This table gives minimum direct gap and mean nearest-neighbour distance for 10 crystals that contain potassium, all values calculated with WC in ABINIT.

| crystal | structure | minimum direct gap (eV) | mean nearest-neighbour distance (Å) |
|---|---|---|---|
| KBr | rock salt | 4.36 | 3.290 |
| KLiSe | P4/nmm | 2.58 | 2.859 |
| KLiTe | P4/nmm | 2.45 | 3.068 |
| K2Te | antifluorite | 2.24 | 3.516 |
| KMgF3 | cubic perovskite | 7.44 | 2.165 |
| KSrCO3F | P-6m2 | 4.35 | 1.825 |
| KGeI3 | cubic perovskite | 0.27 | 3.167 |
| KO | P4_2/mnm | 1.81 | 2.038 |
| KTaO3 | cubic perovskite | 2.72 | 2.160 |
| KF | rock salt | 6.20 | 2.665 |

KMgF3 has the largest minimum direct gap in the table, at 7.44 eV, and KGeI3 the smallest, at 0.27 eV. The table shows no clear relation between mean nearest-neighbour distance and minimum direct gap. Crystals that contain fluorine, 3 in number, average a minimum direct gap of 6.00 eV, the others 2.35 eV. The mean nearest-neighbour distance of KMgF3 (2.165 Å) is close to that of KTaO3 (2.160 Å), while the minimum direct gap is 7.44 eV and 2.72 eV respectively.